### Worked example: mean nearest-neighbour distance and net spin moment per atom of films that contain cobalt

Below are 6 films that contain cobalt. For each one the mean nearest-neighbour distance and net spin moment per atom were calculated with PBEsol, using VASP.

| crystal | crystal structure | film | mean nearest-neighbour distance (Å) | net moment per atom (μB) |
|---|---|---|---|---|
| CoAg(110) | P4/nmm | 5.8 Å | 2.4684 | 0.897 |
| CoRh(10-10) | NiAs type | 4.5 Å | 2.4543 | 1.250 |
| Co2Ag(110) | I4/mmm | 7.5 Å | 2.3917 | 1.138 |
| MnCoAs(100) | Pmm2 | 5.3 Å | 2.3498 | 1.426 |
| Fe2Co(100) | Fmmm | 5.6 Å | 2.3268 | 2.379 |
| TiCoO3(0001) | R-3 | 4.6 Å | 1.8445 | 0.600 |

Of all the crystals, CoAg(110) has the largest mean nearest-neighbour distance. It is 2.4684 Å. At the other end stands TiCoO3(0001), with 1.8445 Å. The mean nearest-neighbour distance and the net spin moment per atom show no clear relation in this table. MnCoAs(100) and Fe2Co(100) are almost alike in mean nearest-neighbour distance, with 2.3498 Å and 2.3268 Å. In net spin moment per atom they are clearly apart, with 1.426 μB and 2.379 μB.